This table gives the distance to the site's neighbours, maximum atomic spin moment and maximum gap near the Fermi level of 8 point defects in crystals that contain oxygen. The values come from PBE calculations run in VASP.

```
crystal    crystal structure                      defect  mean distance to neighbours (Å)  max. spin moment of an atom (μB)  max. gap near the Fermi level (eV)
MgSO4                   Cmcm                      25% Cu                           2.1631                               0.7                                 4.1
Al2O3                   R-3c  Sn-doped, cell of 40 atoms                           2.1858                               0.4                                 3.4
Y2O3                   P-3m1                     16.7% N                           2.5960                               0.5                                 3.3
CeO2                fluorite  Gd-doped, cell of 24 atoms                           2.3925                               6.7                                 1.8
AlIn3O6                   R3  Mo-doped, cell of 40 atoms                           2.1218                               2.3                                 1.7
AlGa3O6                   R3                     16.7% N                           2.0585                               0.5                                 1.4
Mg4GeSnO8               P3m1  Ag-doped, cell of 28 atoms                           2.3498                               0.4                                 0.9
Ba2TaAlO6             P4/mmm  Pb-doped, cell of 40 atoms                           2.3389                               0.2                                 0.4
```

Y2O3 with 16.7% N has the largest distance to the site's neighbours, with 2.5960 Å. AlGa3O6 with 16.7% N has the smallest, with 2.0585 Å. No clear link between the distance to the site's neighbours and the maximum atomic spin moment appears in these data.